**Table of mean nearest-neighbour distance, formation energy and density: crystals of space group Pm-3m that contain selenium**

This entry records mean nearest-neighbour distance, formation energy and density for 8 crystals of space group Pm-3m that contain selenium. None of the values are measured: each comes from a PBEsol calculation in SIESTA.

```json
[
  {"crystal": "Mg4TeSe3", "mean nearest-neighbour distance (Å)": 2.8084, "formation energy (eV/atom)": -1.1694, "density (g/cm³)": 4.327},
  {"crystal": "Cd4TeSe3", "mean nearest-neighbour distance (Å)": 2.8812, "formation energy (eV/atom)": -0.4295, "density (g/cm³)": 7.066},
  {"crystal": "Ba4TeSe3", "mean nearest-neighbour distance (Å)": 3.3356, "formation energy (eV/atom)": -2.0952, "density (g/cm³)": 5.111},
  {"crystal": "La4Se3S", "mean nearest-neighbour distance (Å)": 3.0006, "formation energy (eV/atom)": -2.1033, "density (g/cm³)": 6.335},
  {"crystal": "Pb4SeS3", "mean nearest-neighbour distance (Å)": 2.9985, "formation energy (eV/atom)": -0.6183, "density (g/cm³)": 7.730},
  {"crystal": "Al3InSe4", "mean nearest-neighbour distance (Å)": 2.7906, "formation energy (eV/atom)": -0.4351, "density (g/cm³)": 4.887},
  {"crystal": "AlIn3Se4", "mean nearest-neighbour distance (Å)": 2.8951, "formation energy (eV/atom)": -0.4420, "density (g/cm³)": 5.879},
  {"crystal": "Ba4Te3Se", "mean nearest-neighbour distance (Å)": 3.4294, "formation energy (eV/atom)": -1.9380, "density (g/cm³)": 5.204}
]
```

Where the mean nearest-neighbour distance is larger, the formation energy is mostly lower, though not in every case. AlIn3Se4 goes against this: its mean nearest-neighbour distance is larger than that of Mg4TeSe3 (2.8951 Å against 2.8084 Å), yet its formation energy is higher (-0.4420 eV/atom against -1.1694 eV/atom). Nearly matching mean nearest-neighbour distance values, 2.8084 Å for Mg4TeSe3 and 2.7906 Å for Al3InSe4, sit alongside a clear difference in formation energy, -1.1694 eV/atom against -0.4351 eV/atom.